I calculated the densities of states near the Fermi level of 10 crystals that contain silicon with r2SCAN, using the unnamed plane-wave code, and collected the results in the following table. All crystals had first been relaxed with PBEsol, and these structures were then used for the calculations. Unlike the other columns, the mean atomic mass did not come from the calculations, since it follows from the formula alone.

<table>
<tr><th>crystal</th><th>mean atomic mass (u)</th><th>DOS within 0.2 eV of the Fermi level (states/eV per atom)</th></tr>
<tr><td>Si2C (Imma)</td><td>23</td><td>0.150</td></tr>
<tr><td>PtSi (Pnma)</td><td>112</td><td>0.217</td></tr>
<tr><td>Co3Ru2Si5 (P4/mmm)</td><td>52</td><td>0.437</td></tr>
<tr><td>Co5Si3Ge2 (P4/mmm)</td><td>52</td><td>0.305</td></tr>
<tr><td>CoNiSiGe (P2_1)</td><td>55</td><td>0.416</td></tr>
<tr><td>WSiC2 (I-42d)</td><td>59</td><td>0.616</td></tr>
<tr><td>SiGeSn2 (R3m)</td><td>85</td><td>0.154</td></tr>
<tr><td>ZrTiSi2Ge2 (C2)</td><td>57</td><td>0.320</td></tr>
<tr><td>Ni3PdSi4 (Pm)</td><td>49</td><td>0.271</td></tr>
<tr><td>TaSi3C4 (P3m1)</td><td>39</td><td>0.293</td></tr>
</table>

The highest density of states near the Fermi level in the table was found for WSiC2, at 0.616 states/eV per atom, while the lowest density of states near the Fermi level was that of Si2C, at 0.150 states/eV per atom. No clear relation between mean atomic mass and density of states near the Fermi level could be seen in this table.